Below are 9 films with (10-10) faces. For each one, PySCF 2.15.1 calculations at the LDA level give the minimum direct gap, ionisation energy and electron affinity shown. A separate PBEsol relaxation fixed the crystal structures before this step.

```
crystal         crystal structure    film  minimum direct gap (eV)  ionisation energy (eV)  electron affinity (eV)
LiBr(10-10)              wurtzite  14.3 Å                    4.631                   7.471                     2.8
CdTe(10-10)              wurtzite   7.9 Å                    1.448                   5.173                     3.7
ZnSe(10-10)              wurtzite   6.9 Å                    1.822                   5.737                     3.9
AlSb(10-10)              wurtzite  11.3 Å                    1.061                   5.052                     4.0
GaN(10-10)               wurtzite   8.3 Å                    1.678                   6.050                     4.4
Sn3Se2S(10-10)              P-3m1   7.2 Å                    0.700                   5.245                     4.7
Sn3Te2S(10-10)              P-3m1   7.5 Å                    0.564                   5.149                     4.7
HgS(10-10)                 P3_221   8.3 Å                    1.222                   6.032                     4.8
CdS(10-10)              NiAs type   9.9 Å                    0.605                   5.878                     5.3
```

As the minimum direct gap rises, the electron affinity tends to fall. HgS(10-10) and Sn3Se2S(10-10) go against the tendency. The minimum direct gap of HgS(10-10) is larger (1.222 eV, compared with 0.700 eV), and still its electron affinity is larger: 4.8 eV compared with 4.7 eV. Averaged over the 4 crystals that contain sulfur, the minimum direct gap comes to 0.773 eV. The other crystals give a mean of 2.128 eV. LiBr(10-10) has the largest minimum direct gap in the table, 4.631 eV, and Sn3Te2S(10-10) has the smallest, 0.564 eV.